# Change in volume per atom, distance to the site's neighbours and maximum atomic spin moment of point defects in crystals that contain sulfur

Recorded below are the change in volume per atom, distance to the site's neighbours and maximum atomic spin moment of 9 point defects in crystals that contain sulfur. Every value was calculated with r2SCAN using VASP 6.6.1.

```
crystal   crystal structure                      defect  change in volume (%)  mean distance to neighbours (Å)  max. spin moment of an atom (μB)
Cr2HgS4              spinel  Ga-doped, cell of 28 atoms                 -1.54                            2.338                              3.11
ZnS                  P6_3mc  Rh-doped, cell of 36 atoms                  0.37                            2.380                              1.80
Pb2SO5                 C2/m                      25% In                 -1.74                            2.452                              0.45
SiS2                  I-42d  Sb-doped, cell of 24 atoms                  5.07                            2.501                              0.13
LiHS                 Pmc2_1  Br-doped, cell of 24 atoms                  1.66                            2.510                              0.34
CdS                wurtzite  Au-doped, cell of 36 atoms                 -0.78                            2.522                              0.25
HfSnS4                 Imma   P-doped, cell of 24 atoms                  1.74                            2.622                              0.34
Co3Pb2S2               R-3m                    12.5% Al                 -1.91                            2.715                              1.48
Mg7SeS6                Imm2                    8.33% Sb                  3.21                            2.782                              0.29
```

On the whole, the maximum atomic spin moment is smaller where the change in volume per atom is larger. The tendency fails for P-doped HfSnS4 relative to Au-doped CdS: the change in volume per atom is larger for P-doped HfSnS4 (1.74 %, as against -0.78 %), whereas the maximum atomic spin moment is larger (0.34 μB, as against 0.25 μB). No crystal in the table exceeds Sb-doped SiS2 in change in volume per atom (5.07 %), and none falls below Co3Pb2S2 with 12.5% Al (-1.91 %).